Computed density, mean nearest-neighbour distance and band gap for crystals with the zinc-blende structure

Listed here are 12 crystals with the zinc-blende structure together with their density, mean nearest-neighbour distance and band gap, which were computed with revTPSS using VASP. The mean atomic mass listed in the table is not a result of the calculations but follows directly from the chemical formula.

```
crystal,density (g/cm³),mean nearest-neighbour distance (Å),band gap (eV),mean atomic mass (u)
HgTe,7.7,2.8494,0.0,164.09
CdTe,5.7,2.8383,0.9,120.00
ZrTe,5.4,2.7989,0.0,109.41
ZnTe,5.7,2.6300,1.5,96.49
CuI,5.9,2.5947,1.4,95.22
InP,4.7,2.5635,0.7,72.90
InN,6.7,2.1776,0.0,64.41
MoC,7.1,2.0206,0.0,53.98
NbN,6.5,2.0692,0.0,53.46
GaP,4.1,2.3625,1.6,50.35
TiC,3.8,2.0438,0.4,29.94
BN,3.5,1.5672,4.3,12.41
```

Going down the group in the series ZnTe 1.5 eV, CdTe 0.9 eV, HgTe 0.0 eV, the band gap falls at each step. There is a general tendency for the band gap to be smaller in crystals whose density is higher. ZnTe and TiC go against this: ZnTe has the higher density of the two (5.7 g/cm³ against 3.8 g/cm³), yet its band gap is larger (1.5 eV against 0.4 eV).